This table gives the band gaps of 15 crystals that contain zirconium. The values are results of calculations with r2SCAN0 in the unnamed plane-wave code. The geometries were not relaxed with the same method. They had been relaxed with PBEsol in advance. Unlike the other columns, the mean atomic mass requires no calculation. The formula determines it.

```
crystal     structure  mean atomic mass (u)  band gap (eV)
ZrHf3O8         P-4m2                    63          7.200
BaSrZr2O6        Pmm2                    50          5.973
ZrTiO4         Pmc2_1                    34          5.472
ZrHfTi2O8          Pm                    41          5.467
BaZr2GeO6        Pmm2                    49          5.466
Mg2ZrTiO6        I4mm                    28          5.390
LuYZr2O7         Imma                    51          5.127
ZrTiPb2O6         R3m                    65          5.126
Sr2ZrTiO6       Fm-3m                    41          5.124
Sr2ZrTiO6      P4/mmm                    41          5.016
Ba2ZrTiO6       Fm-3m                    51          5.006
BaSrZrTiO6       Pmmm                    46          4.926
Lu2Zr2O7        Fd-3m                    59          4.893
ZrTiO4           Pmma                    34          4.638
LuZr2AlO7        Imma                    45          3.591
```

For these crystals, the mean atomic mass and the band gap appear to be unrelated. Of all entries, ZrHf3O8 has the largest band gap (7.200 eV). At the other end stands LuZr2AlO7, with 3.591 eV. The mean band gap is 4.537 eV among the 3 crystals that contain lutetium. It is 5.400 eV among all other entries.